Calculations with PBEsol in PySCF were performed for 8 crystals of space group Amm2, and the resulting minimum direct gaps are collected in the table below. The mean atomic mass is included for reference. It is obtained from the formula, not from the calculations.

```
crystal    minimum direct gap (eV)  mean atomic mass (u)
KLaHf2O6                       3.8                    63
Ba2HfTiO6                      3.2                    60
BaTiO3                         2.4                    47
BaTi2PbO6                      2.3                    54
BaSrTi2O6                      2.3                    42
ZrTiPb2O6                      2.1                    65
Ba2TiPbO6                      1.3                    63
GaAl3As4                       1.1                    56
```

In this set of crystals, the mean atomic mass shows no clear dependence on the minimum direct gap. KLaHf2O6 is found to have the largest minimum direct gap in the table (3.8 eV), while GaAl3As4 has the smallest (1.1 eV).